The table lists the Debye temperature, Young's modulus, elastic constant C11 and volume per atom of 10 crystals that contain iron. The values were calculated with PET-OMat-S in UPET 0.3.1.

| crystal | structure | elastic Debye temperature (K) | Young's modulus (GPa) | C11 (GPa) | volume per atom (Å³) |
|---|---|---|---|---|---|
| FeBC | P6_3mc | 747 | 273 | 553.31 | 7.77 |
| Fe2CoPt5 | I4/mmm | 331 | 248 | 347.19 | 14.34 |
| FeW3 | Fm-3m | 297 | 218 | 305.67 | 14.80 |
| FeNi5Pt2 | P4/mmm | 394 | 231 | 287.80 | 12.19 |
| Fe3Pd2Pt | P4/mmm | 364 | 204 | 286.10 | 13.86 |
| Sr2MnFeO6 | Fm-3m | 559 | 197 | 222.34 | 11.91 |
| LaFe2BiO6 | R-3 | 373 | 123 | 208.82 | 15.41 |
| ScFeBi2O6 | R3 | 353 | 126 | 205.80 | 13.47 |
| SrLaFe2O5 | P4/mmm | 413 | 130 | 196.03 | 13.64 |
| Fe3Pt | Cu3Au type | 260 | 105 | 154.47 | 13.06 |

Crystals with a higher elastic constant C11 mostly have a higher Young's modulus as well. LaFe2BiO6 and SrLaFe2O5 are an exception. LaFe2BiO6 has the higher elastic constant C11 (208.82 GPa against 196.03 GPa). Yet its Young's modulus is lower, at 123 GPa against 130 GPa.